Table of effective electron mass, band gap and effective hole mass for crystals of four elements

Here are 8 crystals of four elements with their effective electron mass, band gap and effective hole mass. The values were calculated with PBEsol+D3, using GPAW 26.7.0. The structures were not relaxed with the same method. That step had been done with r2SCAN beforehand. The mean atomic mass is not a result of the calculations. It follows directly from the formula.

| crystal | electron mass (mₑ) | mean atomic mass (u) | band gap (eV) | hole mass (mₑ) |
|---|---|---|---|---|
| ZnBeSn2As4 (I-4) | 0.032 | 76 | 0.4 | 0.1 |
| Cd6TeSe4S (Cm) | 0.054 | 96 | 0.3 | 0.2 |
| AlAgSeS (I2_12_12_1) | 0.172 | 61 | 1.4 | 1.0 |
| Al3GaSb3P (Pm) | 0.207 | 68 | 0.4 | 0.2 |
| Ga8GeSnO16 (P-1) | 0.252 | 39 | 2.1 | 3.0 |
| Cs2AgSbCl6 (Fm-3m) | 0.345 | 71 | 1.2 | 0.4 |
| Al3BAsP3 (Pmm2) | 0.374 | 32 | 0.8 | 0.3 |
| Zn2PHO5 (P-1) | 0.419 | 27 | 3.4 | 3.0 |

The effective electron mass and the mean atomic mass mostly move in opposite directions here, with a larger effective electron mass usually meaning a lower mean atomic mass. The tendency does not hold for Cs2AgSbCl6 and AlAgSeS. Although Cs2AgSbCl6 has a larger effective electron mass (0.345 mₑ against 0.172 mₑ), its mean atomic mass (71 u) is higher than that of AlAgSeS (61 u). If you separate out the 3 crystals that contain phosphorus, their mean effective electron mass is 0.333 mₑ, compared with 0.171 mₑ for the rest.